### Crystals that contain cadmium: elastic constant C33 and Debye temperature

Here we compare 9 crystals that contain cadmium. For each one the table gives the elastic constant C33 and Debye temperature. The values come from MACE-MPA-0+D3(BJ) calculations in MACE. Keep in mind that calculations of this kind cannot tell us whether every crystal here can be made. Some are only known on paper.

```
crystal       structure  C33 (GPa)  elastic Debye temperature (K)
Mg3Zn2CdO6         P3m1      201.6                          412.4
MgZn2CdO4           R3m      205.6                          349.6
Zn2Be3Cd2S7         R3m      172.5                          348.0
Zn2Be3Cd2Se7        R3m      134.8                          265.3
Ga4CdSb4S           R3m      102.8                          223.4
Zn2Be3Cd2Te7        R3m      110.4                          208.7
Zn3Cd3Se5S         P3m1      107.7                          204.7
Zn2Cd2Te3Se         R3m       82.5                          173.8
CdTe           wurtzite       65.1                          137.9
```

At the top of the Debye temperature scale stands Mg3Zn2CdO6, with 412.4 K. At the bottom stands CdTe, with 137.9 K. As a rule, a higher elastic constant C33 comes with a higher Debye temperature. The rule is a tendency, not a law.

Mg3Zn2CdO6 has an elastic constant C33 of 201.6 GPa and a Debye temperature of 412.4 K. MgZn2CdO4 has a higher elastic constant C33, 205.6 GPa. Its Debye temperature, 349.6 K, is nonetheless lower. This pair goes against the trend. The series Zn2Be3Cd2S7 348.0 K, Zn2Be3Cd2Se7 265.3 K, Zn2Be3Cd2Te7 208.7 K changes one element down a group. The Debye temperature shrinks at every step.